### Density, net spin moment per atom, density of states near the Fermi level and volume per atom of crystals that contain molybdenum

The table below gives the density, net spin moment per atom, density of states near the Fermi level and volume per atom for 11 crystals that contain molybdenum, all of them calculated with PBE in VASP 6.6.1. I note that such calculations cannot tell whether each of these crystals can actually be made, and some exist only as hypothetical structures.

```
crystal     structure  density (g/cm³)  net moment per atom (μB)  DOS within 0.2 eV of the Fermi level (states/eV per atom)  volume per atom (Å³)
TiAl4Mo          F222            4.352                      0.16                                                       0.94                  16.0
CrMoSe6         Fm-3m            4.458                      0.20                                                       1.01                  29.0
CrMoTe6         Fm-3m            5.079                      0.25                                                       1.32                  37.3
CrMoB4           Immm            6.328                      0.27                                                       0.49                   8.4
Li2IrMoO6         R-3            6.427                      0.10                                                       0.48                  10.3
MnMoP2          P-3m1            6.516                      0.40                                                       0.52                  13.6
La2ZnMoO6         R-3            6.830                      0.20                                                       0.46                  13.0
CrMo3N4          P2/m            8.526                      0.02                                                       0.55                   9.6
AlCo6Mo         P-6m2            8.638                      0.61                                                       1.14                  11.5
NbCo6Mo        P4/mmm            9.584                      0.17                                                       0.91                  11.7
TaCo3Ir3Mo         Pm           15.874                      0.10                                                       0.72                  13.5
```

In this table I find no clear relation between the net spin moment per atom and the density of states near the Fermi level. In this set, the net spin moment per atom is largest for AlCo6Mo and smallest for CrMo3N4, at 0.61 μB and 0.02 μB respectively.